**Calculated minimum direct gap and effective electron mass of crystals that contain magnesium**

The following table gives the minimum direct gap and effective electron mass of 13 crystals that contain magnesium, as calculated with LDA in SIESTA. These calculations were performed on structures relaxed in advance with PBEsol. The mean atomic mass required no calculation of the crystal and was obtained from the formula alone.

```
crystal             mean atomic mass (u)  minimum direct gap (eV)  electron mass (mₑ)
MgZnSe2 (P3m1)                     61.91                     1.67                0.13
MgZn2CdO4 (P3m1)                   41.43                     0.44                0.16
MgZn6CdO8 (Cm)                     41.06                     0.92                0.16
MgZnIn4O8 (F-43m)                  48.35                     1.56                0.20
Mg2HgO3 (P-3m1)                    49.53                     1.20                0.22
MgGaInO4 (Imma)                    38.98                     2.17                0.26
Mg5ZnO6 (Cm)                       23.57                     2.97                0.32
Mg4ZnO5 (Immm)                     24.26                     3.59                0.33
MgAlGaO4 (Imma)                    26.43                     3.90                0.33
MgScGaO4 (Imma)                    29.00                     3.26                0.34
Mg2SiSnO6 (R3)                     29.14                     3.57                0.38
Mg4Si2GeSnO12 (P1)                 26.84                     2.89                0.47
MgTa2O6 (Cmmm)                     53.58                     2.44                0.92
```

The minimum direct gap was largest for MgAlGaO4, at 3.90 eV, and smallest for MgZn2CdO4, at 0.44 eV. A tendency was apparent for the mean atomic mass to be lower in crystals whose minimum direct gap was larger. A comparison of MgZnSe2 and MgZn2CdO4 gave a contrary result: MgZnSe2 had a larger minimum direct gap (1.67 eV, against 0.44 eV for MgZn2CdO4), but its mean atomic mass was higher (61.91 u, against 41.43 u). A mean minimum direct gap of 3.11 eV was found for the 3 crystals that contain gallium, and one of 2.12 eV for the rest.